Calculated density, lattice parameter a and Young's modulus for crystals of the CsCl type that contain mercury

Below are the density, lattice parameter a and Young's modulus of 7 crystals of the CsCl type that contain mercury. They were calculated with UPET, using PET-OMat-S.

```
crystal  density (g/cm³)  a (Å)  Young's modulus (GPa)
LuHg                12.9  3.646                   78.3
YHg                  9.3  3.725                   69.0
LiHg                 9.3  3.334                   58.3
MnHg                11.5  3.331                   55.0
CaHg                 7.3  3.802                   46.9
SrHg                 7.4  4.013                   44.3
BaHg                 7.4  4.224                   34.8
```

As a tendency, the density was higher for crystals with a higher Young's modulus. YHg and MnHg did not follow this tendency. YHg had the higher Young's modulus of the two (69.0 GPa against 55.0 GPa), but its density of 9.3 g/cm³ was lower than the 11.5 g/cm³ of MnHg. The calculated Young's modulus was highest for LuHg (78.3 GPa) and lowest for BaHg (34.8 GPa).